## Crystals that contain silver compared by density, mean nearest-neighbour distance, effective electron mass and band gap

The table lists the density, mean nearest-neighbour distance, effective electron mass and band gap of 8 crystals that contain silver, calculated with optB88-vdW in CP2K 2026.2.

| crystal | density (g/cm³) | mean nearest-neighbour distance (Å) | electron mass (mₑ) | band gap (eV) |
|---|---|---|---|---|
| YAgI2F2 (R3m) | 4.96 | 2.534 | 2.85 | 0.638 |
| AlCd2AgSe4 (I-42m) | 5.06 | 2.524 | 0.09 | 0.698 |
| Li3AgF4 (Pm-3m) | 3.63 | 2.271 | 0.57 | 0.946 |
| AlAgTe2 (I-42d) | 5.09 | 2.703 | 0.10 | 1.007 |
| AgBiNF (P3m1) | 7.44 | 2.271 | 0.75 | 1.016 |
| Ag2AsPN4 (I-4) | 6.36 | 1.868 | 0.27 | 1.021 |
| Ag3P (ReO3 type) | 5.15 | 2.426 | 0.31 | 1.539 |
| LiAgCl2 (R3m) | 3.24 | 2.419 | 0.42 | 2.254 |

In this set, the effective electron mass is largest for YAgI2F2 (2.85 mₑ) and smallest for AlCd2AgSe4 (0.09 mₑ). In this table, mean nearest-neighbour distance and effective electron mass show no clear relation. Taken as a group, the 3 crystals that contain fluorine have a mean effective electron mass of 1.39 mₑ, while the others have one of 0.24 mₑ. Compare YAgI2F2 and AlCd2AgSe4. Their mean nearest-neighbour distances are close, 2.534 Å and 2.524 Å, yet their effective electron masses are 2.85 mₑ and 0.09 mₑ.